**Maximum atomic spin moment, density and volume per atom across crystals of space group C2/m**

This page collects the calculated maximum atomic spin moment, density and volume per atom of 14 crystals of space group C2/m, obtained with PBEsol in VASP. The mean atomic mass is not a calculated result but follows from the formula.

<table>
<tr><th>crystal</th><th>max. spin moment of an atom (μB)</th><th>mean atomic mass (u)</th><th>density (g/cm³)</th><th>volume per atom (Å³)</th></tr>
<tr><td>Ni8Pd3Pt</td><td>0.742</td><td>81.99</td><td>11.4</td><td>12.0</td></tr>
<tr><td>CsNdNi4As4</td><td>3.191</td><td>81.16</td><td>7.2</td><td>18.7</td></tr>
<tr><td>FeCo2Pd2</td><td>2.833</td><td>77.31</td><td>10.3</td><td>12.4</td></tr>
<tr><td>CrCoPt2O4</td><td>2.659</td><td>70.64</td><td>11.2</td><td>10.5</td></tr>
<tr><td>Co5Ru</td><td>1.635</td><td>65.96</td><td>10.0</td><td>10.9</td></tr>
<tr><td>Mn3Se2S</td><td>4.072</td><td>59.14</td><td>5.6</td><td>17.7</td></tr>
<tr><td>Co3Ni</td><td>1.612</td><td>58.87</td><td>9.4</td><td>10.4</td></tr>
<tr><td>CoNi2</td><td>1.648</td><td>58.77</td><td>9.4</td><td>10.4</td></tr>
<tr><td>ZrHf2VO8</td><td>1.054</td><td>52.26</td><td>8.5</td><td>10.2</td></tr>
<tr><td>CdNi3O4</td><td>1.440</td><td>44.06</td><td>7.4</td><td>9.8</td></tr>
<tr><td>Fe3S4</td><td>0.382</td><td>42.25</td><td>5.6</td><td>12.5</td></tr>
<tr><td>KCrO2</td><td>2.708</td><td>30.77</td><td>4.4</td><td>11.7</td></tr>
<tr><td>Li3Al2NiO6</td><td>0.699</td><td>19.12</td><td>3.9</td><td>8.1</td></tr>
<tr><td>CuH4Cl2O2</td><td>0.597</td><td>18.94</td><td>2.6</td><td>12.2</td></tr>
</table>

On the whole, the mean atomic mass is higher where the density is higher. Co3Ni goes against this: its density is higher than that of CsNdNi4As4 (9.4 g/cm³ against 7.2 g/cm³), yet its mean atomic mass is lower (58.87 u against 81.16 u).

The lower density of CsNdNi4As4 comes from its larger volume per atom: 18.7 Å³, against 10.4 Å³ for Co3Ni. This outweighs its heavier atoms. ZrHf2VO8 also deviates. Its density of 8.5 g/cm³ is higher than the 5.6 g/cm³ of Mn3Se2S, but its mean atomic mass of 52.26 u is lower than the 59.14 u of Mn3Se2S. Mn3Se2S is less dense than ZrHf2VO8 despite its heavier atoms, because they take up more room (17.7 Å³ per atom against 10.2 Å³). The 5 crystals that contain cobalt have a mean density of 10.1 g/cm³, the others one of 6.3 g/cm³.